**Sheets that contain selenium: electron affinity, ionisation energy and minimum direct gap**

Values of electron affinity, ionisation energy and minimum direct gap for 10 sheets that contain selenium are given below. They were computed with VASP 6.6.1 using LAK. All structures had been relaxed beforehand using rev-vdW-DF2.

```
crystal	form	electron affinity (eV)	ionisation energy (eV)	minimum direct gap (eV)
Ge4TeSe3	2 layers	3.409	4.20	0.810
PdSeO3	2 layers	3.991	5.46	1.700
Sn2SeS	single layer	2.992	4.38	1.549
WSe2	single layer	3.390	5.21	1.816
ZrSe2	2 layers	5.122	5.95	1.524
PtSn3Se8	single layer	4.768	6.14	1.375
CdPSe3	single layer	3.868	6.03	2.437
Ge2SeS	3 layers	3.441	4.78	1.597
SnSe	4 layers	3.296	4.47	1.372
GeSe	single layer	3.077	4.45	1.373
```

Of all entries, ZrSe2 has the largest electron affinity, at 5.122 eV, and Sn2SeS the smallest, at 2.992 eV. The data show a general tendency for electron affinity to increase as ionisation energy increases. The tendency does not hold for SnSe compared with Ge4TeSe3. Although SnSe has the higher ionisation energy (4.47 eV, against 4.20 eV for Ge4TeSe3), its electron affinity of 3.296 eV is smaller than the 3.409 eV of Ge4TeSe3.